Calculated band gaps of crystals of space group Pm that contain nitrogen

Below are 9 crystals of space group Pm that contain nitrogen with their band gaps, as calculated in Quantum ESPRESSO with RPBE. We relaxed the structures with PBE first and then ran the calculations on them. The mean atomic mass is simply derived from the formula, so it does not depend on the calculations.

| crystal | mean atomic mass (u) | band gap (eV) |
|---|---|---|
| ScAl2InN4 | 33.7 | 2.219 |
| ScGa2InN4 | 44.4 | 1.582 |
| ScAlGaInN4 | 39.1 | 2.020 |
| ScGa2BN4 | 31.4 | 2.327 |
| Si5GeN8 | 23.2 | 4.042 |
| YGa2BN4 | 36.9 | 1.068 |
| Y3Sc4InN8 | 42.1 | 0.578 |
| Si5PbN8 | 32.8 | 1.573 |
| Ga3AlN4 | 36.5 | 2.327 |

The band gap ranges from 0.578 eV for Y3Sc4InN8 up to 4.042 eV for Si5GeN8. There is a rough trend that the band gap is smaller where the mean atomic mass is higher. ScGa2InN4 and YGa2BN4 go the other way. Although the mean atomic mass of ScGa2InN4 (44.4 u) is higher than that of YGa2BN4 (36.9 u), the band gap of ScGa2InN4 (1.582 eV) is larger than that of YGa2BN4 (1.068 eV). Whether all of these crystals can be made is not something these calculations show, and a few of them exist only on paper.